For 12 sheets that contain tellurium we calculated the effective hole mass and minimum direct gap with PBE+D3(BJ), using GPAW, and collected the results in the table below.

```
crystal               form  hole mass (mₑ)  minimum direct gap (eV)
ZrGeTe4           2 layers             0.2                      0.5
CuTe2Cl           2 layers             1.4                      0.7
Ga2Sb4Te3Se6  single layer             0.6                      0.9
BiAsTeSe2     single layer             0.6                      1.2
Hf3TeSe5      single layer             0.2                      1.3
BiTeI             2 layers             0.8                      1.4
Al6Te3Se2S    single layer             1.9                      1.5
Y2Bi2Te3Se3   single layer             0.5                      1.6
W2MoTeS5      single layer             0.5                      1.7
Al2TeSe           2 layers             0.2                      1.8
TeO2              2 layers             0.6                      2.3
GaTeCl        single layer             0.3                      2.5
```

The effective hole mass and the minimum direct gap do not follow each other in any clear way here. Of the crystals listed, GaTeCl has the largest minimum direct gap (2.5 eV) and ZrGeTe4 the smallest (0.5 eV).